### Minimum direct gaps, calculated for crystals of three elements

Using GLLB-SC in GPAW 26.7.0, the minimum direct gaps were calculated for 8 crystals of three elements, and the results are tabulated below. The crystal structures had been relaxed beforehand with PBE. Mean atomic masses are taken from the formulae, not from the calculations.

| crystal | structure | minimum direct gap (eV) | mean atomic mass (u) |
|---|---|---|---|
| Mg2HgS3 | P6_3mc | 2.3 | 58 |
| HfSi2N4 | Pm | 4.4 | 42 |
| HfPbO3 | P4mm | 4.7 | 87 |
| ZrTiO4 | P2_12_12 | 4.8 | 34 |
| ZnWO4 | P2/c | 4.9 | 52 |
| Zr2HfO6 | I4/mmm | 6.3 | 51 |
| Si3SnO8 | P3 | 6.4 | 28 |
| SrCaH4 | Pmn2_1 | 6.6 | 22 |

- The minimum direct gap and the mean atomic mass broadly run in opposite directions: crystals with a larger minimum direct gap generally have a lower mean atomic mass.
- Compare ZnWO4 with HfSi2N4: the minimum direct gap is 4.9 eV against 4.4 eV, so larger for ZnWO4, while the mean atomic mass of ZnWO4 is higher, 52 u against 42 u.
- Another exception is Zr2HfO6. Although it has a larger minimum direct gap than ZrTiO4 (6.3 eV compared with 4.8 eV), its mean atomic mass of 51 u is higher than the 34 u found for ZrTiO4.